We calculate the elastic constant C12, Young's modulus, maximum zone-centre phonon frequency without LO shift and linear thermal expansion coefficient at 300 K of 7 crystals that contain lithium with PBEsol in VASP, and the table below gives the results.

<table>
<tr><th>crystal</th><th>structure</th><th>C12 (GPa)</th><th>Young's modulus (GPa)</th><th>max. phonon at Γ, no LO shift (cm⁻¹)</th><th>linear thermal expansion at 300 K (×10⁻⁶/K)</th></tr>
<tr><td>LiNbO3</td><td>R-3</td><td>108.11</td><td>104.2</td><td>774</td><td>19.9</td></tr>
<tr><td>LiCo2Ge</td><td>Heusler</td><td>122.34</td><td>263.0</td><td>511</td><td>10.8</td></tr>
<tr><td>LiAl2Pd</td><td>Heusler</td><td>95.29</td><td>156.6</td><td>434</td><td>13.3</td></tr>
<tr><td>Li3Al2</td><td>R-3m</td><td>14.54</td><td>83.3</td><td>397</td><td>23.8</td></tr>
<tr><td>LiMgCdPd</td><td>F-43m</td><td>69.32</td><td>72.5</td><td>352</td><td>17.5</td></tr>
<tr><td>LiIn2Rh</td><td>Heusler</td><td>92.71</td><td>112.1</td><td>341</td><td>15.1</td></tr>
<tr><td>LiZnAs</td><td>half-Heusler</td><td>35.58</td><td>106.2</td><td>333</td><td>16.5</td></tr>
</table>

We see elastic constant C12 and maximum zone-centre phonon frequency without LO shift move together in most rows: a crystal with a higher elastic constant C12 usually has a higher maximum zone-centre phonon frequency without LO shift. LiIn2Rh and Li3Al2 go against this tendency. The elastic constant C12 of LiIn2Rh is higher (92.71 GPa against 14.54 GPa), yet its maximum zone-centre phonon frequency without LO shift is lower (341 cm⁻¹ against 397 cm⁻¹). Of all entries, LiNbO3 shows the highest maximum zone-centre phonon frequency without LO shift (774 cm⁻¹) and LiZnAs the lowest maximum zone-centre phonon frequency without LO shift (333 cm⁻¹).